# Calculated minimum direct gaps for crystals that contain titanium

For this table I ran SIESTA with PBE on 6 crystals that contain titanium and took their minimum direct gaps from the output. All structures had been relaxed with PBEsol first, and I used them as they were. I added the mean atomic mass for comparison, but it comes straight from the formula rather than from the calculations.

```json
[
  {"crystal": "HfTiPb2O6", "structure": "P2_1/c", "minimum direct gap (eV)": 1.38, "mean atomic mass (u)": 73.68},
  {"crystal": "ZrTiPb2O6", "structure": "P2_1/c", "minimum direct gap (eV)": 1.36, "mean atomic mass (u)": 64.95},
  {"crystal": "BaTi2PbO6", "structure": "Fm-3m", "minimum direct gap (eV)": 1.89, "mean atomic mass (u)": 53.63},
  {"crystal": "Ba2ZrTiO6", "structure": "Amm2", "minimum direct gap (eV)": 3.11, "mean atomic mass (u)": 50.97},
  {"crystal": "Sr2HfTiO6", "structure": "I4/m", "minimum direct gap (eV)": 2.79, "mean atomic mass (u)": 49.76},
  {"crystal": "SrTiO3", "structure": "cubic perovskite", "minimum direct gap (eV)": 2.23, "mean atomic mass (u)": 36.70}
]
```

I get the largest minimum direct gap for Ba2ZrTiO6 (3.11 eV) and the smallest minimum direct gap for ZrTiPb2O6 (1.36 eV). Where the mean atomic mass is higher, the minimum direct gap is mostly smaller. I'd point out Ba2ZrTiO6 and SrTiO3 as a counterexample. Ba2ZrTiO6 has a mean atomic mass of 50.97 u and SrTiO3 one of 36.70 u, while their minimum direct gaps are 3.11 eV and 2.23 eV, so the minimum direct gap of Ba2ZrTiO6 is larger.